**Results for crystals that contain manganese: maximum atomic spin moment and formation energy**

The table below lists the maximum atomic spin moment and formation energy of 13 crystals that contain manganese, calculated with PBE in Quantum ESPRESSO 7.5. The mean atomic mass listed in the table is not a result of the calculations but follows directly from the chemical formula.

| crystal | structure | max. spin moment of an atom (μB) | mean atomic mass (u) | formation energy (eV/atom) |
|---|---|---|---|---|
| MnPBr | Pca2_1 | 1.1 | 55 | -0.1355 |
| Mn3Ge | P6_3/mmc | 1.6 | 59 | -0.0550 |
| MnFe3B4 | Pm | 1.6 | 33 | -0.4056 |
| MnFe2 | Fmmm | 2.3 | 56 | 0.0637 |
| Li2Mn3CuO8 | R-3m | 2.4 | 26 | -1.6706 |
| MnPt3O8 | C2/m | 2.4 | 64 | -0.7671 |
| CaMnSe3 | I4/mcm | 3.0 | 66 | -0.9064 |
| MnCoNi3Pt3 | P-4m2 | 3.6 | 109 | -0.1738 |
| MnPtTe2 | P-3m1 | 3.7 | 126 | -0.1298 |
| Mn2Cd2AsPI2 | P3m1 | 3.9 | 87 | -0.0784 |
| Mn2FePd9 | P4/mmm | 3.9 | 94 | -0.2007 |
| MnGe3Se2S2 | Imm2 | 4.2 | 62 | -0.2567 |
| MnHgTe2 | R3m | 4.3 | 128 | -0.1173 |

There is a general tendency for the mean atomic mass to be higher in crystals with a larger maximum atomic spin moment. One departure from the trend concerns MnGe3Se2S2 and MnCoNi3Pt3. With a maximum atomic spin moment of 4.2 μB, MnGe3Se2S2 lies above MnCoNi3Pt3 at 3.6 μB, but its mean atomic mass, 62 u, is lower than that of MnCoNi3Pt3, 109 u. At the two ends of the range in maximum atomic spin moment are MnPBr, with 1.1 μB, and MnHgTe2, with 4.3 μB.